Below are 6 crystals that contain niobium with their densities of states near the Fermi level. The values come from calculations with rev-vdW-DF2, run in Quantum ESPRESSO. The mean atomic mass comes from the formula, not from the calculations.

| crystal | DOS within 0.2 eV of the Fermi level (states/eV per atom) | mean atomic mass (u) |
|---|---|---|
| NbWTe4 (Cm) | 0.541 | 131 |
| NbWP2Br2 (P-6m2) | 0.726 | 83 |
| NbWP2Cl2 (P-6m2) | 0.548 | 68 |
| TiNbPb2O6 (Pmm2) | 0.256 | 65 |
| NbBrN (Pmn2_1) | 0.471 | 62 |
| NbNCl (Pmn2_1) | 0.407 | 47 |

The largest value of the density of states near the Fermi level is 0.726 states/eV per atom, for NbWP2Br2. The smallest is 0.256 states/eV per atom, for TiNbPb2O6. Crystals with a higher mean atomic mass mostly have a higher density of states near the Fermi level. One exception is NbWTe4. It has a higher mean atomic mass than NbWP2Br2 (131 u against 83 u), but a lower density of states near the Fermi level (0.541 states/eV per atom against 0.726 states/eV per atom). The 3 crystals that contain tungsten have a mean density of states near the Fermi level of 0.605 states/eV per atom. The others have a mean of 0.378 states/eV per atom.